### Crystals that contain gallium, density and volume per atom

For 10 crystals that contain gallium I calculated the density and volume per atom with PBE, running the calculations in VASP 6.6.1. The table lists the results. The column with the mean atomic mass comes from the formulas, not from the calculations.

| crystal | structure | density (g/cm³) | volume per atom (Å³) | mean atomic mass (u) |
|---|---|---|---|---|
| Mg2GaO3 | P-3m1 | 4.4 | 10.46 | 27.72 |
| ZrGaH3 | P6/mmm | 3.6 | 15.11 | 32.79 |
| Ga6H | R3 | 5.8 | 17.04 | 59.91 |
| AlGa | rock salt | 4.1 | 19.44 | 48.35 |
| Ga2Sn2O3 | P4mm | 5.0 | 19.97 | 60.69 |
| Ga3Sb | P6mm | 6.1 | 22.46 | 82.73 |
| GaTl2 | P6/mmm | 9.3 | 28.48 | 159.49 |
| GaS5 | P4/mmm | 2.2 | 28.87 | 38.34 |
| GaBiTe2Se | P3m1 | 6.8 | 30.13 | 122.57 |
| GaSb2Te2 | P6/mmm | 5.7 | 33.30 | 113.69 |

In this table GaTl2 reaches the highest density, 9.3 g/cm³, while GaS5 has the lowest density, 2.2 g/cm³. Crystals with a higher density mostly have a higher mean atomic mass as well.

Against this tendency, the mean atomic mass of Mg2GaO3 (27.72 u) is lower than that of GaS5 (38.34 u), although Mg2GaO3 has a higher density (4.4 g/cm³ against 2.2 g/cm³). Although its atoms are heavier, GaS5 is less dense than Mg2GaO3. Its volume per atom is 28.87 Å³, compared with 10.46 Å³ for Mg2GaO3. Density is the mean atomic mass over the volume per atom, so the larger volume accounts for the difference.